### A look at density and volume per atom in crystals that contain sulfur

None of the values below were measured. The density and volume per atom of these 17 crystals that contain sulfur were calculated with PBEsol in VASP. Mean atomic mass comes straight from the formula rather than from the calculations.

| crystal | structure | density (g/cm³) | mean atomic mass (u) | volume per atom (Å³) |
|---|---|---|---|---|
| Hg4TeSe2S | P3m1 | 7.9 | 140.00 | 29.479 |
| Au3PS3 | R3c | 8.4 | 102.58 | 20.345 |
| Ge2Sb2Te3S2 | Cm | 5.6 | 92.86 | 27.769 |
| Li2In4Bi2SeS3 | C2 | 5.4 | 88.86 | 27.326 |
| Mg2HgTeSeS | Pm | 4.8 | 81.31 | 27.869 |
| In4Cu4Se5S3 | Imm2 | 5.5 | 75.28 | 22.828 |
| NaTlSb2S4 | C2/m | 5.2 | 74.89 | 23.834 |
| Ni2TeS | Cm | 6.7 | 69.26 | 17.176 |
| Zn6Se5S | Cm | 5.2 | 68.27 | 21.866 |
| ScCuTeS | Pmm2 | 5.4 | 67.04 | 20.657 |
| ZnCd3S4 | Cm | 4.7 | 66.36 | 23.320 |
| ErNbS4 | I-4m2 | 4.7 | 64.73 | 22.661 |
| GeSeS | Pc | 4.0 | 61.22 | 25.174 |
| TiSeS | Imma | 4.4 | 52.97 | 19.789 |
| ScNbCS | R3m | 5.4 | 45.48 | 13.945 |
| ZrVS4 | Pc | 4.3 | 45.07 | 17.502 |
| Sc2CuSO3 | P-6m2 | 3.8 | 33.36 | 14.428 |

- By and large, the larger the volume per atom, the higher the mean atomic mass.
- Not every pair fits. With a volume per atom of 25.174 Å³, GeSeS is ahead of Au3PS3 at 20.345 Å³, but its mean atomic mass of 61.22 u is lower than the 102.58 u of Au3PS3.
- For volume per atom, the 3 crystals that contain scandium average 16.343 Å³, against 23.353 Å³ for the others.
- Looking at volume per atom alone, Hg4TeSe2S leads with 29.479 Å³, and ScNbCS trails with 13.945 Å³.